Transverse speed of sound, lattice parameter a and shear modulus of crystals of space group P-4m2 that contain phosphorus

We ran r2SCAN calculations in VASP 6.6.1 on 16 crystals of space group P-4m2 that contain phosphorus, and the table shows the resulting transverse speed of sound, lattice parameter a and shear modulus.

| crystal | transverse speed of sound (km/s) | a (Å) | shear modulus (GPa) |
|---|---|---|---|
| B2AsP | 6.1 | 3.292 | 154 |
| GaBP2 | 4.9 | 3.489 | 91 |
| Ga2PN | 3.8 | 3.533 | 74 |
| Al2PN | 5.1 | 3.478 | 72 |
| Al2GaInP4 | 3.7 | 3.936 | 48 |
| GaInP2 | 3.1 | 4.000 | 44 |
| AlInP2 | 3.4 | 4.013 | 42 |
| In2PN | 2.6 | 3.864 | 39 |
| Th2AsPTe2 | 2.1 | 4.314 | 38 |
| In2AsP | 2.5 | 4.247 | 32 |
| In3CuP2Te2 | 2.3 | 4.285 | 27 |
| In2SbP | 2.2 | 4.401 | 26 |
| In4Sb3P | 2.1 | 4.524 | 24 |
| In3AuP2Te2 | 1.9 | 4.334 | 22 |
| In2BiP | 1.9 | 4.458 | 22 |
| In3AgP2Te2 | 2.0 | 4.323 | 21 |

On the whole, the transverse speed of sound runs against the lattice parameter a: where the lattice parameter a is larger, the transverse speed of sound tends to be lower. In4Sb3P and In3AuP2Te2 break the pattern: In4Sb3P has the larger lattice parameter a of the two (4.524 Å versus 4.334 Å), and still its transverse speed of sound (2.1 km/s) is higher than that of In3AuP2Te2 (1.9 km/s).

Taken as a group, the 11 crystals that contain indium have a mean lattice parameter a of 4.217 Å, the others one of 3.621 Å. A clean trend appears in the series In2AsP 4.247 Å, In2SbP 4.401 Å, In2BiP 4.458 Å: as one element is exchanged for the next one down its group, the lattice parameter a goes up at each step.